Each of the 8 crystals of the CsCl type that contain manganese in this table has its volume per atom, elastic constant C11 and Young's modulus given, calculated with PBE in VASP.

```
crystal	volume per atom (Å³)	C11 (GPa)	Young's modulus (GPa)
MnCd	17.958	74.2	61
MnAu	16.361	132.3	95
HfMn	15.856	274.1	171
MnRh	13.945	264.0	220
MnRu	13.380	293.7	273
VMn	11.846	491.3	313
MnCo	11.610	295.4	264
MnFe	11.102	287.5	253
```

The volume per atom ranges from 11.102 Å³ for MnFe up to 17.958 Å³ for MnCd. Crystals with a higher elastic constant C11 mostly have a smaller volume per atom. VMn and MnFe go against this. VMn has the higher elastic constant C11, 491.3 GPa to 287.5 GPa, while its volume per atom of 11.846 Å³ is larger than the 11.102 Å³ of MnFe.